For 13 point defects in crystals that contain phosphorus, I ran r2SCAN calculations in VASP and collected the change in volume per atom and distance to the site's neighbours in the table below.

| crystal | crystal structure | defect | change in volume (%) | mean distance to neighbours (Å) |
|---|---|---|---|---|
| GaInAsP | R3m | Te-doped, cell of 32 atoms | 2.6 | 2.7089 |
| Al5GaAs3P2N | Cm | Sb-doped, cell of 36 atoms | 2.3 | 2.5511 |
| In8As5P3 | P2 | 12.5% Sn | 2.0 | 2.6891 |
| Ga2SbP | R3m | 12.5% Cd | 1.6 | 2.6274 |
| InPd5P | P4/mmm | Se-doped, cell of 28 atoms | 1.6 | 2.5101 |
| AlGaIn4P6 | P3m1 | Se-doped, cell of 36 atoms | 1.1 | 2.6111 |
| GaInP2 | Cm | 12.5% Sn | 0.9 | 2.5698 |
| Pb2PF | R-3m | 12.5% S | 0.4 | 2.9461 |
| SrSnP | P4/nmm | 25% Sb | 0.1 | 2.4548 |
| B3PN2 | P3m1 | C-doped, cell of 24 atoms | −0.2 | 1.6292 |
| Al2GaAsP2 | Imm2 | Si-doped, cell of 30 atoms | −1.0 | 2.3279 |
| TaNb3P4 | C2 | O-doped, cell of 32 atoms | −1.8 | 2.4542 |
| InP | zinc blende | B-doped, cell of 32 atoms | −4.5 | 2.0705 |

There is a tendency for the distance to the site's neighbours to be larger where the change in volume per atom is larger. Sb-doped Al5GaAs3P2N has a larger change in volume per atom than Pb2PF with 12.5% S (2.3 % vs. 0.4 %), yet the distance to the site's neighbours of Sb-doped Al5GaAs3P2N is smaller: 2.5511 Å vs. 2.9461 Å.